For 10 crystals that contain vanadium, the table gives the formation energy and maximum atomic spin moment. These are calculated values, obtained with PBE in VASP 6.6.1. Note the difference in origin: the mean atomic mass follows from the formula, while the other values were calculated.

| crystal | structure | mean atomic mass (u) | formation energy (eV/atom) | max. spin moment of an atom (μB) |
|---|---|---|---|---|
| K2VCS | P-6m2 | 35 | 0.189 | 1.4 |
| Zr3VO8 | Immm | 38 | -3.086 | 1.0 |
| SrCaTaVO6 | Pmmm | 46 | -2.844 | 1.7 |
| V3Ni5B2 | P4/mbm | 47 | -0.208 | 1.1 |
| VNi15Si4 | P4/mmm | 52 | -0.412 | 0.0 |
| YV8Fe4 | Fmmm | 55 | -0.062 | 0.9 |
| V9Al2Ga10 | C2/m | 58 | -0.181 | 0.0 |
| V4Co7Ge6 | Im-3m | 62 | -0.210 | 0.9 |
| V6Ru16AsP6 | Fm-3m | 75 | -0.213 | 0.0 |
| VIr4B2P | I4/mcm | 109 | -0.163 | 0.9 |

On the whole, the maximum atomic spin moment is smaller where the mean atomic mass is higher, although this is a tendency and not a strict rule. V4Co7Ge6 and VNi15Si4 go against this. Although V4Co7Ge6 has the higher mean atomic mass of the two (62 u and 52 u), its maximum atomic spin moment of 0.9 μB is larger than the 0.0 μB of VNi15Si4.